The values in this table are calculated mean nearest-neighbour distance, lattice parameter c and maximum zone-centre phonon frequency without LO shift for 6 crystals of space group R3 that contain selenium, obtained with r2SCAN as implemented in the unnamed code. The column of mean atomic mass is derived from the formula alone and involves no calculation.

```
crystal	mean nearest-neighbour distance (Å)	mean atomic mass (u)	c (Å)	max. phonon at Γ, no LO shift (cm⁻¹)
Ni3SeO6	1.88	35	13.42	622.52
Mg2SiGeSe6	2.52	62	18.03	336.26
LiTa2AgSe6	2.48	95	17.74	280.53
Mg2TiGeSe6	2.56	64	18.08	272.90
Mg2GeSnSe6	2.60	71	18.19	252.82
Mg2HfGeSe6	2.61	77	18.22	240.69
```

Crystals with a larger mean nearest-neighbour distance mostly have a lower maximum zone-centre phonon frequency without LO shift. Mg2SiGeSe6 departs from this pattern relative to LiTa2AgSe6. Its mean nearest-neighbour distance is larger, 2.52 Å against 2.48 Å, while its maximum zone-centre phonon frequency without LO shift is higher, 336.26 cm⁻¹ against 280.53 cm⁻¹. The highest maximum zone-centre phonon frequency without LO shift in the table belongs to Ni3SeO6, at 622.52 cm⁻¹, and the lowest to Mg2HfGeSe6, at 240.69 cm⁻¹.